All 8 crystals that contain potassium in the table were run with PBEsol in VASP, and the columns give effective electron mass, net spin moment per atom and mean nearest-neighbour distance.

| crystal | structure | electron mass (mₑ) | net moment per atom (μB) | mean nearest-neighbour distance (Å) |
|---|---|---|---|---|
| KMgNiIO6 | P312 | 0.750 | 0.20 | 2.0375 |
| KCrAs2O7 | C2 | 0.713 | 0.27 | 1.8176 |
| CsRbKCrF6 | F-43m | 2.559 | 0.30 | 2.2220 |
| Rb2KCrF6 | Fm-3m | 2.569 | 0.30 | 2.2092 |
| K2CuWF6 | Fm-3m | 0.488 | 0.30 | 2.2555 |
| CsKMnH6 | F-43m | 2.959 | 0.33 | 1.9570 |
| K2MnCdCu2S4 | P-4m2 | 2.107 | 0.50 | 2.6278 |
| RbKMnF4 | I4mm | 0.500 | 0.71 | 2.2592 |

RbKMnF4 has the largest net spin moment per atom here (0.71 μB), and KMgNiIO6 the smallest (0.20 μB). Mostly, the crystals with a larger net spin moment per atom also show a larger mean nearest-neighbour distance. An exception shows up with CsKMnH6, whose net spin moment per atom of 0.33 μB is larger than that of CsRbKCrF6 (0.30 μB). Its mean nearest-neighbour distance, 1.9570 Å, is nonetheless smaller than the 2.2220 Å of CsRbKCrF6. Whether every crystal here can be made is not something these calculations show. Some are known only on paper.